Using PBEsol in the unnamed code, I worked out the outward shift of the neighbours and density of states near the Fermi level for 7 point defects in crystals that contain tungsten, and these calculated values make up the table below.

| crystal | crystal structure | defect | mean outward shift of neighbours (Å) | DOS within 0.4 eV of the Fermi level (states/eV per atom) |
|---|---|---|---|---|
| V4W3 | I4/mmm | V-on-W antisite (8-fold site), cell of 35 atoms | -0.014 | 1.0 |
| Ru6WMo | P-6m2 | Ru vacancy (site 1 of 2), cell of 23 atoms | -0.012 | 1.0 |
| Ti7WC4 | R3m | C vacancy (next to 5 Ti and 1 W), cell of 23 atoms | 0.010 | 0.7 |
| WN | wurtzite | W vacancy, cell of 35 atoms | 0.049 | 0.6 |
| W2Mo | CdI2 type | Mo-on-W antisite, cell of 27 atoms | -0.002 | 0.5 |
| ZrHf3WMoN6 | R3 | Hf vacancy (site 2 of 3), cell of 47 atoms | 0.121 | 0.4 |
| TiIr2WO8 | Immm | O vacancy (next to 2 Ir and 1 Ti), cell of 23 atoms | -0.044 | 0.4 |

The Hf vacancy in ZrHf3WMoN6 comes out with the largest outward shift of the neighbours in the table, 0.121 Å, whilst the O vacancy in TiIr2WO8 has the smallest outward shift of the neighbours, -0.044 Å. In this table there is no clear relationship between the density of states near the Fermi level and the outward shift of the neighbours.